Overview of volume per atom, density and formation energy for crystals that contain boron

For 10 crystals that contain boron, the table lists volume per atom, density and formation energy. These are calculated values, obtained with PBE+D3(BJ) in VASP 6.6.1. Just to be clear, the mean atomic masses are not computed results but are simply derived from the formulae.

```
crystal,mean atomic mass (u),volume per atom (Å³),density (g/cm³),formation energy (eV/atom)
ScB2Sb3 (P-6m2),72,22.562,5.3,0.460
Al2B2Sb3P (P-6m2),59,20.174,4.9,0.641
AlB5P6 (P-6m2),22,16.979,2.2,0.357
AlGa2B3As3N3 (P-62m),39,15.652,4.1,0.057
AlBP2 (P3m1),25,14.010,3.0,-0.011
B4SbN3 (Imm2),26,13.410,3.2,0.121
AlB7P2N6 (Pm),16,11.735,2.2,-0.638
Ga2B3SbN4 (R3m),35,10.127,5.7,-0.444
InB7N8 (Amm2),19,10.045,3.1,-0.766
NaBH8O7 (P-1),9,8.349,1.8,-1.281
```

On the whole, crystals with a higher mean atomic mass also have a higher density, though not without exceptions. Al2B2Sb3P goes against this: its mean atomic mass is higher than that of Ga2B3SbN4 (59 u against 35 u), yet its density is lower (4.9 g/cm³ against 5.7 g/cm³). You might expect Al2B2Sb3P to be denser than Ga2B3SbN4, given its heavier atoms. It isn't, because they are spread out more (20.174 Å³ per atom against 10.127 Å³).

Bear in mind that these calculations say nothing about whether every one of these crystals can be made. Some are known only as predictions.